The values of bulk modulus and Young's modulus in the table come from MACE-MPA-0 calculations in MACE on 12 crystals of space group Pmmm.

| crystal | bulk modulus (GPa) | Young's modulus (GPa) |
|---|---|---|
| RbMgHBr2 | 25 | 43 |
| Sn2Pb2Te3Se | 39 | 52 |
| Ca3SnSe4 | 46 | 70 |
| Al6Cu5Ir | 138 | 97 |
| Ga2Ni3Ag3 | 116 | 104 |
| Ta2AgAu | 183 | 153 |
| Lu2CoIrC2 | 158 | 192 |
| Fe2Co3Pd3 | 172 | 212 |
| HfTiV2O8 | 206 | 224 |
| Fe2CoNi2Pd2Pt | 189 | 225 |
| HfTiNbVO8 | 192 | 228 |
| Mn3In2Ru3C2 | 185 | 231 |

Crystals with a higher bulk modulus mostly have a higher Young's modulus as well. One exception involves HfTiV2O8 and Mn3In2Ru3C2. The bulk modulus of HfTiV2O8 is higher (206 GPa against 185 GPa), but its Young's modulus is lower (224 GPa against 231 GPa).